**Effective hole mass and band gap of crystals that contain bromine**

For 13 crystals that contain bromine, we calculated the effective hole mass and band gap with PBE in FLEUR, and the results are collected in the table below. For the geometries, we relied on an earlier relaxation with PBEsol. It should be kept in mind that calculations of this kind say nothing about whether all of these crystals can be made. Several exist only on paper.

| crystal | structure | hole mass (mₑ) | band gap (eV) |
|---|---|---|---|
| CuAgBr2 | P3m1 | 0.494 | 0.447 |
| LiAg3Br4 | Pm-3m | 0.574 | 0.778 |
| Cs2AgBiI4Br2 | I4/mmm | 0.311 | 0.801 |
| In3Br2Cl | P-6m2 | 0.230 | 0.979 |
| Tl2IBr | P4/mmm | 0.300 | 1.588 |
| TlBr | CsCl type | 0.322 | 1.704 |
| MgSnPbBr6 | P312 | 0.540 | 1.812 |
| MgAgHBr2 | Pmmm | 0.924 | 2.070 |
| K2TeBr3Cl3 | R3m | 1.557 | 2.116 |
| MgPb2Br6 | P-31m | 0.576 | 2.238 |
| Cs2TeBr3Cl3 | R3m | 1.741 | 2.277 |
| PbBr2 | rutile | 0.998 | 2.492 |
| Cs3I2Br | I4/mmm | 1.182 | 3.999 |

Across the table, effective hole mass and band gap broadly rise together. For CuAgBr2 and In3Br2Cl, the trend does not hold: the effective hole mass is 0.494 mₑ for CuAgBr2 and 0.230 mₑ for In3Br2Cl, whereas the band gap is 0.447 eV and 0.979 eV, respectively, so the band gap of CuAgBr2 is smaller. A further exception is LiAg3Br4 compared with Tl2IBr: its effective hole mass is larger (0.574 mₑ against 0.300 mₑ), yet its band gap is smaller (0.778 eV against 1.588 eV). Although their effective hole masses are almost equal, 0.574 mₑ for LiAg3Br4 and 0.576 mₑ for MgPb2Br6, the band gaps differ markedly: 0.778 eV against 2.238 eV. The band gap ranges from 0.447 eV for CuAgBr2 to 3.999 eV for Cs3I2Br. The 4 crystals that contain silver have a mean band gap of 1.024 eV, compared with 2.134 eV for the rest.